## Calculated effective electron mass, band gap and effective hole mass for crystals that contain magnesium

The table lists the effective electron mass, band gap and effective hole mass of 13 crystals that contain magnesium. We calculate all values with SCAN in VASP 6.6.1. Before these calculations, we relax the crystal structures with r2SCAN.

```
crystal             electron mass (mₑ)  band gap (eV)  hole mass (mₑ)
Mg2SiH2O5 (Imm2)                  0.47            5.0           6.641
Mg2SnF6 (P-62m)                   0.62            4.4           2.999
MgHfAl2O6 (R32)                   0.54            4.3           0.828
Mg5Te4S (I-4m2)                   0.25            2.7           0.524
Mg4TeS3 (Pm)                      0.26            2.6           0.676
MgAl2SnO6 (R32)                   0.36            2.2           0.742
MgZn2CdTe4 (P-4m2)                0.12            1.5           0.259
MgZn4O5 (I-4m2)                   0.23            1.5           0.745
MgCdSn2P4 (I-4)                   0.11            1.2           0.247
MgZn2HgTe4 (P-4m2)                0.09            0.9           0.204
MgZnCd2O4 (Pm)                    0.18            0.9           0.564
K4MgAsP (R3m)                     0.24            0.8           2.219
MgZn2CdO4 (R3m)                   0.20            0.7           0.678
```

Most crystals follow one pattern here: the larger the effective hole mass, the larger the effective electron mass. The trend breaks for MgZn4O5 and Mg4TeS3. Although the effective hole mass of MgZn4O5 is larger (0.745 mₑ, compared with 0.676 mₑ for Mg4TeS3), the effective electron mass of MgZn4O5 is smaller (0.23 mₑ, compared with 0.26 mₑ). The largest effective hole mass we find is that of Mg2SiH2O5, 6.641 mₑ, and the smallest effective hole mass is that of MgZn2HgTe4, 0.204 mₑ.